**Results for crystals of space group I4/mmm that contain oxygen: calculated mean nearest-neighbour distance, formation energy, minimum direct gap and effective electron mass**

The table below lists the mean nearest-neighbour distance, formation energy, minimum direct gap and effective electron mass of 11 crystals of space group I4/mmm that contain oxygen, calculated with LDA in SIESTA.

```
crystal      mean nearest-neighbour distance (Å)  formation energy (eV/atom)  minimum direct gap (eV)  electron mass (mₑ)
Ba3SO2                                      2.69                      -2.635                    1.687               0.410
Ba3SeO2                                     2.68                      -2.492                    1.722               0.387
Li2MgNb2O7                                  2.00                      -2.811                    1.962               0.407
Li2Nb2PbO7                                  2.02                      -2.712                    2.086               0.417
Ba3Sn2O7                                    2.22                      -2.726                    2.161               0.359
Mg3Ga2Cl2O5                                 2.12                      -2.174                    2.251               0.398
Ba3In2O5F2                                  2.31                      -2.932                    2.707               0.326
Sr3Ga2Cl2O5                                 2.25                      -2.847                    2.721               0.349
Ba3Y2O5F2                                   2.35                      -3.773                    3.642               0.467
Ca3Ga2Cl2O5                                 2.18                      -2.802                    3.656               0.555
Ba3Sc2O5F2                                  2.25                      -3.885                    4.154               0.677
```

On the whole, a larger minimum direct gap is accompanied by a lower formation energy. One departure from the trend concerns Mg3Ga2Cl2O5 and Li2MgNb2O7. With 2.251 eV against 1.962 eV, Mg3Ga2Cl2O5 has the larger minimum direct gap, but its formation energy (-2.174 eV/atom) is higher than that of Li2MgNb2O7 (-2.811 eV/atom). Averaged over the 3 crystals that contain fluorine, the formation energy is -3.530 eV/atom. The remaining crystals average -2.650 eV/atom. The formation energy ranges from -3.885 eV/atom for Ba3Sc2O5F2 to -2.174 eV/atom for Mg3Ga2Cl2O5. With minimum direct gap values of 3.642 eV and 3.656 eV, Ba3Y2O5F2 and Ca3Ga2Cl2O5 are almost indistinguishable in this respect, whereas their formation energy values, -3.773 eV/atom and -2.802 eV/atom, are clearly distinct.